### The effective hole mass and band gap of crystals that contain nitrogen from calculation

For each of 10 crystals that contain nitrogen, the table gives the effective hole mass and band gap as calculated with optB88-vdW in VASP 6.6.1. For the structures, I used the result of a relaxation with r2SCAN done before these runs.

<table>
<tr><th>crystal</th><th>hole mass (mₑ)</th><th>band gap (eV)</th></tr>
<tr><td>Ga3In2N5 (I-4m2)</td><td>0.185</td><td>0.54</td></tr>
<tr><td>AlIn3N4 (Pm)</td><td>0.185</td><td>0.41</td></tr>
<tr><td>Sc2AlN3 (Immm)</td><td>0.399</td><td>0.53</td></tr>
<tr><td>Y2AlN3 (Immm)</td><td>0.438</td><td>0.73</td></tr>
<tr><td>Al2PN (Cm)</td><td>0.454</td><td>0.67</td></tr>
<tr><td>AlIn2N3 (Immm)</td><td>0.543</td><td>0.97</td></tr>
<tr><td>ScAlIn2N4 (I-4m2)</td><td>0.855</td><td>0.80</td></tr>
<tr><td>Si3Ge2SnN8 (Pm)</td><td>1.429</td><td>2.62</td></tr>
<tr><td>Sc2AlGaN4 (P3m1)</td><td>3.614</td><td>2.73</td></tr>
<tr><td>LiH2N (I-4)</td><td>4.257</td><td>3.42</td></tr>
</table>

Where the effective hole mass is larger, the band gap is mostly larger too. Sc2AlN3 does not follow this: its effective hole mass is larger than that of Ga3In2N5 (0.399 mₑ against 0.185 mₑ), yet its band gap is smaller (0.53 eV against 0.54 eV). Averaged over the 4 crystals that contain indium, the effective hole mass is 0.442 mₑ. For the rest it is 1.765 mₑ.

Not all of these crystals are known to be makeable, and some exist only on paper. Calculations like these do not settle that.